## Table: shear modulus and elastic constant C44 of crystals of space group P4/mmm

The table lists 12 crystals of space group P4/mmm together with their shear modulus and elastic constant C44. All values were calculated with EAM in LAMMPS 22 Jul 2025.

| crystal | shear modulus (GPa) | C44 (GPa) |
|---|---|---|
| Al6CuAg | 35.05 | 43 |
| TaAl6Cu | 25.01 | 46 |
| Al6CuPt | 43.37 | 54 |
| Fe6Pd5Pt | 55.90 | 86 |
| Fe6CoPt5 | 42.90 | 89 |
| Co2NiPt | 58.15 | 91 |
| Fe4CoNi2Cu | 46.38 | 92 |
| FeCo2Pt3 | 63.04 | 95 |
| FePdPt2 | 73.90 | 100 |
| FeNi5Pt2 | 63.93 | 101 |
| Fe3Co4Ni5 | 61.43 | 108 |
| Fe8Co7Pd | 63.74 | 122 |

The shear modulus is highest for FePdPt2 (73.90 GPa) and lowest for TaAl6Cu (25.01 GPa). The shear modulus and the elastic constant C44 tend to move together. A crystal with a higher shear modulus usually has a higher elastic constant C44 as well. The tendency does not hold everywhere. Take FePdPt2 and Fe3Co4Ni5. The shear modulus of FePdPt2 is 73.90 GPa and that of Fe3Co4Ni5 is 61.43 GPa, so FePdPt2 has the higher shear modulus. Even so, the elastic constant C44 of FePdPt2 is lower than that of Fe3Co4Ni5, 100 GPa compared with 108 GPa. The shear modulus alone does not fix the elastic constant C44. Al6CuPt and Fe6CoPt5 have a similar shear modulus, 43.37 GPa and 42.90 GPa, and still a clearly different elastic constant C44, 54 GPa and 89 GPa. Of the crystals in the table, 3 contain aluminium. These have a mean shear modulus of 34.48 GPa. The other crystals have a mean of 58.82 GPa.